Basal-plane phonon-limited resistivity at 300 K and density of crystals that contain copper

Unnamed-code calculations with PBEsol supplied the basal-plane phonon-limited resistivity at 300 K and density of the 13 crystals that contain copper tabulated below.

| crystal | structure | basal-plane phonon-limited resistivity at 300 K (μΩ cm) | density (g/cm³) |
|---|---|---|---|
| ZrCuGe2 | P4/nmm | 19.20 | 7.74 |
| CuIr | WC type | 17.22 | 16.32 |
| Sr2NiCuSb2 | P-6m2 | 17.08 | 6.01 |
| ZrCu | P4/nmm | 15.70 | 7.63 |
| BaCuSn3 | I4mm | 12.30 | 7.12 |
| CaCu2Si2 | I4/mmm | 9.63 | 4.71 |
| AlNiCu | P3m1 | 8.87 | 6.90 |
| Al2Cu3Ag | P3m1 | 6.90 | 7.17 |
| Cu3Sn | I4/mmm | 5.32 | 9.32 |
| InCuPd2 | I4/mmm | 4.48 | 10.87 |
| Al3Cu | P4/mmm | 3.58 | 4.09 |
| NiCu3 | P6_3/mmc | 3.54 | 9.37 |
| Cu3Ag | I4/mmm | 2.13 | 9.75 |

Of the crystals listed, CuIr has the highest density, 16.32 g/cm³, and Al3Cu the lowest, 4.09 g/cm³. Sorting the table by basal-plane phonon-limited resistivity at 300 K does not bring the densities into any clear order. Similar basal-plane phonon-limited resistivity at 300 K does not imply similar density: CuIr (17.22 μΩ cm, 16.32 g/cm³) and Sr2NiCuSb2 (17.08 μΩ cm, 6.01 g/cm³) show this.